Calculated density and volume per atom of crystals of space group I4/mmm

The table lists the density and volume per atom of 10 crystals of space group I4/mmm, calculated with PBE in the unnamed plane-wave code. The column for mean atomic mass follows directly from each formula and involves no calculation of the crystal.

| crystal | mean atomic mass (u) | density (g/cm³) | volume per atom (Å³) |
|---|---|---|---|
| Si2S | 29.41 | 3.2 | 15.37 |
| Si2O | 24.06 | 2.5 | 15.82 |
| Al2Si | 27.35 | 2.8 | 16.04 |
| Be2Sb | 46.59 | 4.7 | 16.44 |
| GaP | 50.35 | 4.9 | 17.15 |
| Ta2Ga | 143.87 | 13.8 | 17.30 |
| Sn3H | 89.28 | 6.4 | 23.04 |
| GeSn2 | 103.35 | 6.9 | 24.91 |
| In3Sb | 116.55 | 6.9 | 28.14 |
| Cs3Cu | 115.57 | 2.9 | 65.83 |

Of all entries, Cs3Cu has the largest volume per atom (65.83 Å³). The smallest belongs to Si2S (15.37 Å³). Most crystals with a higher mean atomic mass also show a larger volume per atom. Compare Ta2Ga and GeSn2. The mean atomic mass is 143.87 u for Ta2Ga and 103.35 u for GeSn2, and the volume per atom is 17.30 Å³ for Ta2Ga and 24.91 Å³ for GeSn2. The crystal with the higher mean atomic mass thus has the smaller volume per atom, against the tendency. The mean atomic mass of In3Sb, 116.55 u, is close to that of Cs3Cu, 115.57 u. Their volumes per atom differ clearly: 28.14 Å³ against 65.83 Å³.